The table below lists the density of states near the Fermi level, elastic constant C11 and bulk modulus of 10 crystals with the half-Heusler structure, which we calculate with PBEsol in VASP 6.6.1.

| crystal | DOS within 0.2 eV of the Fermi level (states/eV per atom) | C11 (GPa) | bulk modulus (GPa) |
|---|---|---|---|
| LiMgSb | 0.21 | 68.7 | 39 |
| LiGaAu | 0.43 | 71.2 | 65 |
| InAgAu | 0.39 | 89.3 | 87 |
| ZnAlAu | 0.34 | 121.7 | 107 |
| InCuPt | 0.40 | 150.2 | 134 |
| MnCoSb | 0.53 | 223.9 | 140 |
| MnCoS | 0.63 | 192.1 | 162 |
| HfRuSi | 1.27 | 222.8 | 167 |
| NbNiSi | 0.93 | 289.3 | 192 |
| NiMoSi | 1.12 | 255.5 | 197 |

Most crystals that have a higher bulk modulus also show a higher elastic constant C11. The tendency does not hold for MnCoS and MnCoSb. With 162 GPa against 140 GPa, MnCoS has the higher bulk modulus, yet its elastic constant C11 (192.1 GPa) is lower than that of MnCoSb (223.9 GPa). At the top of the range for bulk modulus stands NiMoSi with 197 GPa. At the bottom stands LiMgSb with 39 GPa. Averaging the bulk modulus gives 185 GPa over the 3 crystals that contain silicon and 105 GPa over the others.